Calculated electron mean free path at 300 K and transverse speed of sound of crystals of space group Cmmm

The following table contains 6 crystals of space group Cmmm. For each, the electron mean free path at 300 K and transverse speed of sound were computed with r2SCAN in the unnamed code.

```
crystal  electron mean free path at 300 K (nm)  transverse speed of sound (km/s)
TaNb                                         3                             2.005
NbAl6W                                       5                             4.154
TaAl6W                                       6                             3.825
TaW                                         10                             1.977
NbMo                                        14                             2.734
NbW                                         14                             2.256
```

At the two ends of the range in transverse speed of sound are TaW, with 1.977 km/s, and NbAl6W, with 4.154 km/s. The electron mean free path at 300 K and the transverse speed of sound do not appear to be related in any systematic way here.